## Crystals that contain aluminium, density, mean nearest-neighbour distance and formation energy

The following 9 crystals that contain aluminium are listed with their density, mean nearest-neighbour distance and formation energy, as calculated in the unnamed code with HSE06. Mean atomic mass is fixed by the formula and is not a calculated quantity.

\begin{tabular}{lrrrrr}
\hline
crystal & structure & density (g/cm³) & mean nearest-neighbour distance (Å) & mean atomic mass (u) & formation energy (eV/atom) \\
\hline
Al8Ag3Au4Pt & P1 & 9.36 & 2.593 & 95 & -0.3671 \\
Sc2Al4FeGe2 & I4/mmm & 4.36 & 2.555 & 44 & -0.4498 \\
Al5In3Sb4As4 & Cm & 4.58 & 2.550 & 79 & -0.1870 \\
Al2W5Mo & P-4m2 & 14.60 & 2.547 & 134 & -0.0903 \\
ZnAlCuSe3 & Cm & 4.86 & 2.400 & 65 & -0.8179 \\
Al2AgAuS4 & I-4 & 4.78 & 2.334 & 61 & -0.8113 \\
AlCu2BSe4 & I-4 & 5.14 & 2.208 & 60 & -0.5128 \\
LaLu3Al4O12 & Im-3m & 7.99 & 1.993 & 48 & -3.2808 \\
Ga3AlN4 & Amm2 & 5.22 & 1.903 & 37 & -0.7446 \\
\hline
\end{tabular}

Al8Ag3Au4Pt has the largest mean nearest-neighbour distance in the table (2.593 Å), Ga3AlN4 the smallest (1.903 Å). The table shows a tendency toward a larger mean nearest-neighbour distance in crystals with a higher formation energy. Compare Al2W5Mo and Al8Ag3Au4Pt: formation energy −0.0903 eV/atom against −0.3671 eV/atom, mean nearest-neighbour distance 2.547 Å against 2.593 Å. Here the higher formation energy comes with a mean nearest-neighbour distance that is smaller.